For 8 point defects in crystals that contain selenium, the table gives the maximum gap near the Fermi level and maximum atomic spin moment as calculated with PBE+D3(BJ). The calculations were run in CP2K 2026.2. Before these calculations, the structures had been relaxed with a different method, PBE.

| crystal | crystal structure | defect | max. gap near the Fermi level (eV) | max. spin moment of an atom (μB) |
|---|---|---|---|---|
| ZnCd5Se5S | P3m1 | Zn-on-Se antisite (site 2 of 5), cell of 36 atoms | 0.5 | 0.000 |
| ZnCdTeSe | P3m1 | Cd-on-Te antisite, cell of 36 atoms | 1.0 | 0.000 |
| Li8SeS3 | Pm-3m | Li-on-Se antisite, cell of 48 atoms | 1.3 | 0.286 |
| Ga2TeSe | – | Ga-on-Se antisite, sheet, cell of 36 atoms | 0.7 | 0.295 |
| GeSe | – | As-doped, sheet, cell of 32 atoms | 1.4 | 0.512 |
| Al2SeS | – | P-doped, sheet, cell of 36 atoms | 1.2 | 0.565 |
| K2CdSiSe4 | I-4 | Bi-doped, cell of 32 atoms | 0.7 | 0.860 |
| La3CuGeSe7 | P6_3 | Ge-on-Se antisite (site 1 of 3), cell of 24 atoms | 0.3 | 1.265 |

Knowing the maximum gap near the Fermi level of a crystal in this set says little about its maximum atomic spin moment. The largest maximum gap near the Fermi level in the table belongs to As-doped GeSe (1.4 eV), and the smallest to the Ge-on-Se antisite in La3CuGeSe7 (0.3 eV).